### Calculated density of states near the Fermi level, distance to the site's neighbours and change in volume per atom for point defects in crystals that contain tungsten

The density of states near the Fermi level, distance to the site's neighbours and change in volume per atom given here for 11 point defects in crystals that contain tungsten are results of r2SCAN calculations carried out with VASP.

| crystal | crystal structure | defect | DOS within 0.4 eV of the Fermi level (states/eV per atom) | mean distance to neighbours (Å) | change in volume (%) |
|---|---|---|---|---|---|
| WB2 | P6_3/mmc | C-doped, cell of 24 atoms | 0.150 | 1.7521 | -0.9 |
| W3MoSi8 | Cmmm | Ta-doped, cell of 36 atoms | 0.168 | 2.6284 | 0.6 |
| Ir3WO8 | R-3 | 12.5% N | 0.175 | 1.9095 | 0.1 |
| RuWO5 | Pmma | Ta-doped, cell of 28 atoms | 0.180 | 1.9503 | 0.7 |
| V2W2MoC3N2 | Cm | 16.7% S | 0.228 | 2.2792 | 4.3 |
| HfTiW2O8 | Cmmm | F-doped, cell of 24 atoms | 0.310 | 2.3241 | 1.3 |
| TiWC | P3m1 | Hf-doped, cell of 27 atoms | 0.336 | 2.1905 | 1.4 |
| Ta2WMoP4 | Cm | 8.33% As | 0.399 | 2.5516 | 0.9 |
| W7Mo | C2/m | Zr-doped, cell of 24 atoms | 0.423 | 2.7962 | 1.1 |
| Ir3W | P6_3/mmc | Mo-doped, cell of 24 atoms | 0.555 | 2.7391 | -0.1 |
| TaW | Cmmm | Zr-doped, cell of 32 atoms | 0.755 | 2.8306 | 0.6 |

- The density of states near the Fermi level ranges from 0.150 states/eV per atom for C-doped WB2 to 0.755 states/eV per atom for Zr-doped TaW.
- A tendency is seen for the density of states near the Fermi level to be higher in crystals whose distance to the site's neighbours is larger.
- This does not hold for Ta-doped W3MoSi8 and Hf-doped TiWC. The distance to the site's neighbours of Ta-doped W3MoSi8 is larger, 2.6284 Å against 2.1905 Å, while its density of states near the Fermi level is lower, 0.168 states/eV per atom against 0.336 states/eV per atom.